Point defects in crystals that contain germanium compared by outward shift of the neighbours, defect formation energy and maximum shift of a host atom

The table below lists 12 point defects in crystals that contain germanium with their outward shift of the neighbours, defect formation energy and maximum shift of a host atom, all calculated with PET-MAD-S 1.6 in UPET.

| crystal | crystal structure | defect | mean outward shift of neighbours (Å) | defect formation energy (eV) | max. shift of a host atom (Å) |
|---|---|---|---|---|---|
| Si4GeC3 | P-43m | Si vacancy, cell of 31 atoms | -0.4 | 1.80 | 1.7 |
| Si3Ge | Amm2 | Si vacancy (next to 1 Ge and 3 Si), +0.75% biaxial strain in the (11-20) plane, cell of 31 atoms | 0.4 | 2.95 | 0.7 |
| Si4GeSn3 | P-43m | Si vacancy, cell of 31 atoms | -0.3 | 1.71 | 0.4 |
| Si6GeC5 | Pmm2 | Ge-on-C antisite (site 1 of 3), cell of 48 atoms | 0.3 | 3.87 | 0.4 |
| Ti6SiGe2 | P-62m | Si vacancy, cell of 53 atoms | -0.1 | 2.69 | 0.3 |
| Si4Ge3Sn | Pmm2 | Si vacancy (site 1 of 4), cell of 31 atoms | -0.2 | 3.69 | 0.2 |
| Si3GeSn2C4 | Cm | C-on-Si antisite (next to 4 C), cell of 30 atoms | -0.2 | 5.15 | 0.2 |
| Si2Ge3Sn | I-4m2 | Sn-on-Si antisite, +1% biaxial strain in the (001) plane, cell of 54 atoms | 0.2 | 0.05 | 0.2 |
| ZnGeP2 | I-42d | Zn vacancy, cell of 31 atoms | -0.2 | 2.91 | 0.2 |
| SiGe3 | Cm | Si-on-Ge antisite (site 8 of 9), cell of 36 atoms | 0.0 | -0.01 | 0.0 |
| Si5Ge6Sn | Pm | Si-on-Ge antisite (site 6 of 6), cell of 24 atoms | 0.0 | 0.02 | 0.0 |
| Hf2V2SiGe | P4mm | Ge-on-Si antisite, cell of 24 atoms | 0.0 | 0.32 | 0.0 |

Of all the crystals listed, the Si vacancy in Si3Ge has the largest outward shift of the neighbours at 0.4 Å, while the Si vacancy in Si4GeC3 has the smallest at -0.4 Å. In this table there is no clear relation between the maximum shift of a host atom and the outward shift of the neighbours.

All defects here are neutral. Their energies assume atoms are exchanged with the pure elements.